### Crystals of space group P-43m: Debye temperature, density and Grüneisen parameter

The table holds calculated Debye temperature, density and Grüneisen parameter. It covers 11 crystals of space group P-43m. The method is PBEsol, and the program is VASP.

```json
[
  {"crystal": "Nb3VFe4Sb4", "elastic Debye temperature (K)": 392, "density (g/cm³)": 8.617, "Grüneisen parameter at 300 K": 1.64},
  {"crystal": "Ta3NbRu4Sb4", "elastic Debye temperature (K)": 325, "density (g/cm³)": 11.046, "Grüneisen parameter at 300 K": 1.62},
  {"crystal": "ZrTi3Ni4Sn4", "elastic Debye temperature (K)": 402, "density (g/cm³)": 7.542, "Grüneisen parameter at 300 K": 1.56},
  {"crystal": "Na5Li3Te4", "elastic Debye temperature (K)": 198, "density (g/cm³)": 3.133, "Grüneisen parameter at 300 K": 1.34},
  {"crystal": "Li4Zn4As3P", "elastic Debye temperature (K)": 412, "density (g/cm³)": 4.569, "Grüneisen parameter at 300 K": 1.34},
  {"crystal": "Cu3AgI4", "elastic Debye temperature (K)": 161, "density (g/cm³)": 5.990, "Grüneisen parameter at 300 K": 1.17},
  {"crystal": "B4As3N", "elastic Debye temperature (K)": 782, "density (g/cm³)": 5.127, "Grüneisen parameter at 300 K": 0.96},
  {"crystal": "SiC7", "elastic Debye temperature (K)": 1723, "density (g/cm³)": 3.417, "Grüneisen parameter at 300 K": 0.83},
  {"crystal": "Zn4SO3", "elastic Debye temperature (K)": 377, "density (g/cm³)": 5.277, "Grüneisen parameter at 300 K": 0.75},
  {"crystal": "MgZn3S4", "elastic Debye temperature (K)": 341, "density (g/cm³)": 3.615, "Grüneisen parameter at 300 K": 0.69},
  {"crystal": "Si7Sn", "elastic Debye temperature (K)": 491, "density (g/cm³)": 3.031, "Grüneisen parameter at 300 K": 0.47}
]
```

Crystals with a larger Grüneisen parameter mostly have a higher density as well. Na5Li3Te4 and Zn4SO3 are one exception to this. The Grüneisen parameter of Na5Li3Te4 is larger (1.34 against 0.75). Its density is lower (3.133 g/cm³ against 5.277 g/cm³). The Grüneisen parameter ranges from 0.47 for Si7Sn to 1.64 for Nb3VFe4Sb4. Some crystals in this set exist only on paper. Calculations of this kind cannot tell which ones can be made.